Calculated band gaps of crystals of space group C2/c

For 14 crystals of space group C2/c, the band gaps given here were obtained from r2SCAN calculations carried out with the unnamed plane-wave code. Before these calculations, all structures were relaxed with PBE. The column of mean atomic masses is taken from the formulas and does not come from the calculations.

| crystal | band gap (eV) | mean atomic mass (u) |
|---|---|---|
| VAgO3 | 2.1 | 41.36 |
| Cr2Cl5 | 0.5 | 40.18 |
| TaAgO3 | 2.4 | 67.36 |
| Li2WO3 | 0.0 | 40.95 |
| AgNbO3 | 2.6 | 49.75 |
| Hf4Ta2In5 | 0.0 | 150.00 |
| InAuS3 | 0.7 | 81.59 |
| AgAsO3 | 1.1 | 46.16 |
| Cr2F5 | 0.7 | 28.43 |
| Mo2F5 | 1.4 | 40.98 |
| YTaO4 | 4.6 | 55.64 |
| ScAlGaN3 | 2.4 | 30.61 |
| TiVO4 | 0.0 | 27.13 |
| Cr2Br5 | 0.5 | 71.93 |

Taken separately, the 3 crystals that contain tantalum average 2.3 eV in band gap, and the rest average 1.1 eV. Within this set, knowing the band gap of a crystal says little about its mean atomic mass.